### Ionisation energy and minimum direct gap of films that contain cadmium

This table holds calculated ionisation energy and minimum direct gap of 11 films that contain cadmium. Method: PBEsol+D3(BJ), program: GPAW 26.7.0. Atomic positions and cells were first relaxed with PBE.

| crystal | crystal structure | film | ionisation energy (eV) | minimum direct gap (eV) |
|---|---|---|---|---|
| CdF2(111) | fluorite | 12.7 Å | 8.32 | 3.178 |
| Zn2CdS3(100) | I-4m2 | 3.9 Å | 6.02 | 2.515 |
| Cd2SeS(11-20) | P3m1 | 8.6 Å | 6.01 | 1.612 |
| ZnCdTe2(11-20) | R3m | 9.0 Å | 5.34 | 1.472 |
| Cd3TeSeS(11-20) | P3m1 | 6.6 Å | 5.63 | 1.444 |
| CdTe(10-10) | – | 12 Å, Te at the surface | 5.36 | 1.130 |
| CdHgTeS(11-20) | P3m1 | 8.9 Å | 5.58 | 1.066 |
| Cd3Te2Se(10-10) | – | 12 Å, Se at the surface | 5.57 | 1.018 |
| Cd5Te3Se2(110) | – | 12 Å, Se at the surface | 5.48 | 0.989 |
| Cd2HgTe2Se(010) | Imm2 | 9.2 Å | 5.29 | 0.932 |
| Cd5Te3S2(110) | – | 12 Å, S at the surface | 5.52 | 0.812 |

The minimum direct gap and the ionisation energy tend to rise together: a larger minimum direct gap mostly comes with a higher ionisation energy. ZnCdTe2(11-20) does not fit this trend. Its minimum direct gap is larger than that of Cd3Te2Se(10-10) (1.472 eV against 1.018 eV), yet its ionisation energy is lower (5.34 eV against 5.57 eV).

The ionisation energy is highest for CdF2(111), at 8.32 eV, and lowest for Cd2HgTe2Se(010), at 5.29 eV. Mean ionisation energy: 5.47 eV for the 8 crystals that contain tellurium, 6.78 eV for the rest.